This table holds electron affinity and minimum direct gap for 10 films that contain silicon. The values come from LDA calculations in VASP.

| crystal | crystal structure | film | electron affinity (eV) | minimum direct gap (eV) |
|---|---|---|---|---|
| HfSiO4(110) | I4_1/amd | 9.2 Å | 3.73 | 4.47 |
| LiSi2N3(110) | Cmc2_1 | 9.1 Å | 2.21 | 3.75 |
| MgSiO3(11-20) | R-3 | 9.4 Å | 3.27 | 3.74 |
| SiGeN2O(100) | P2_1 | 9.5 Å | 4.00 | 3.15 |
| Si3H(0001) | – | 10 Å, H-capped, H at the surface | 3.99 | 1.35 |
| ZnSiN2(11-20) | R3m | 7.6 Å | 4.51 | 1.24 |
| Ag2HgSiTe4(100) | I-42m | 6.2 Å | 4.35 | 0.93 |
| Si2GeN4(010) | P2_1/m | 4.4 Å | 5.46 | 0.75 |
| Si3Ge(100) | C2/m | 18.9 Å, H-capped | 4.04 | 0.74 |
| SiSn(010) | Imm2 | 8.4 Å, H-capped | 4.07 | 0.21 |

The minimum direct gap is largest for HfSiO4(110) (4.47 eV) and smallest for SiSn(010) (0.21 eV). As a rule, a larger electron affinity goes with a smaller minimum direct gap in this table. ZnSiN2(11-20) runs against this: its electron affinity is larger than that of Si3Ge(100) (4.51 eV against 4.04 eV), but its minimum direct gap is larger (1.24 eV against 0.74 eV). The minimum direct gap of SiGeN2O(100) is 3.15 eV, that of Si3Ge(100) 0.74 eV, although their electron affinity is nearly the same (4.00 eV against 4.04 eV).